Density and Poisson's ratio of crystals of two elements

The table below lists the density and Poisson's ratio of 11 crystals of two elements, all calculated with r2SCAN in the unnamed plane-wave code.

```json
[
  {"crystal": "Ta8Cr", "structure": "I4/mmm", "density (g/cm³)": 15.960, "Poisson's ratio": 0.358},
  {"crystal": "ReGe2", "structure": "I4/mmm", "density (g/cm³)": 12.373, "Poisson's ratio": 0.280},
  {"crystal": "TaNi3", "structure": "I4/mmm", "density (g/cm³)": 12.346, "Poisson's ratio": 0.315},
  {"crystal": "WO2", "structure": "rutile", "density (g/cm³)": 10.869, "Poisson's ratio": 0.280},
  {"crystal": "CoMo2", "structure": "I4/mcm", "density (g/cm³)": 10.040, "Poisson's ratio": 0.313},
  {"crystal": "In2Au", "structure": "CdI2 type", "density (g/cm³)": 10.037, "Poisson's ratio": 0.396},
  {"crystal": "HfO2", "structure": "rutile", "density (g/cm³)": 9.274, "Poisson's ratio": 0.294},
  {"crystal": "ZrAg", "structure": "P4/mmm", "density (g/cm³)": 8.432, "Poisson's ratio": 0.386},
  {"crystal": "VN", "structure": "WC type", "density (g/cm³)": 6.357, "Poisson's ratio": 0.189},
  {"crystal": "RuS2", "structure": "Pa-3", "density (g/cm³)": 6.142, "Poisson's ratio": 0.209},
  {"crystal": "Al3Ag", "structure": "I4/mmm", "density (g/cm³)": 4.742, "Poisson's ratio": 0.356}
]
```

Sorting the crystals by Poisson's ratio gives no clear ordering of the density. A similar Poisson's ratio, 0.358 for Ta8Cr and 0.356 for Al3Ag, does not mean a similar density here: the values are 15.960 g/cm³ and 4.742 g/cm³. Ta8Cr stands out with the highest density, 15.960 g/cm³, whereas the lowest value, 4.742 g/cm³, is found for Al3Ag.